# Films that contain phosphorus: calculated electron affinity, minimum direct gap and ionisation energy

We report the electron affinity, minimum direct gap and ionisation energy of 14 films that contain phosphorus. Every value results from a calculation with r2SCAN in GPAW 26.7.0. All calculations use structures that we first relax with PBEsol.

```
crystal          crystal structure    film  electron affinity (eV)  minimum direct gap (eV)  ionisation energy (eV)
Ba5P4(001)                    Pnma   8.4 Å                   1.080                     1.10                     2.1
GaInSbP(11-20)                P3m1   6.3 Å                   4.398                     1.31                     5.3
Ga3As2P(100)                  Imm2   7.9 Å                   4.022                     1.55                     5.4
Al2GaP2N(100)                 Imm2   9.0 Å                   4.244                     1.20                     5.4
AlGa2As2P(010)                Imm2  17.8 Å                   4.259                     1.82                     5.4
AlGaPN(11-20)                 P3m1   6.9 Å                   3.477                     2.00                     5.5
GaP(110)               zinc blende   5.8 Å                   5.025                     1.07                     5.6
Al2Ga3AsP4(010)                 Cm   5.8 Å                   5.047                     0.96                     5.7
GaInP2(11-20)                 P3m1   6.0 Å                   4.422                     1.64                     5.7
Al2GaP3(010)                  Imm2   5.8 Å                   4.973                     0.95                     5.8
AlP(110)               zinc blende   5.8 Å                   5.161                     0.80                     5.8
Al2GaInP4(010)                  Cm   7.9 Å                   4.151                     1.94                     5.8
Al2AsP(11-20)                  R3m   7.9 Å                   4.295                     1.88                     5.8
Al5As4P(100)                  Imm2   4.0 Å                   3.642                     2.36                     6.0
```

Of all entries, Al5As4P(100) shows the largest minimum direct gap, at 2.36 eV, while AlP(110) shows the smallest minimum direct gap, at 0.80 eV. The electron affinity and the minimum direct gap run in opposite directions: where the electron affinity is larger, the minimum direct gap is usually smaller.

One exception is Al2AsP(11-20): its electron affinity is larger than that of Ba5P4(001) (4.295 eV against 1.080 eV), yet its minimum direct gap is larger (1.88 eV against 1.10 eV). The minimum direct gap separates Al2GaP2N(100) (1.20 eV) from Al2AsP(11-20) (1.88 eV), even though their electron affinity nearly matches (4.244 eV and 4.295 eV).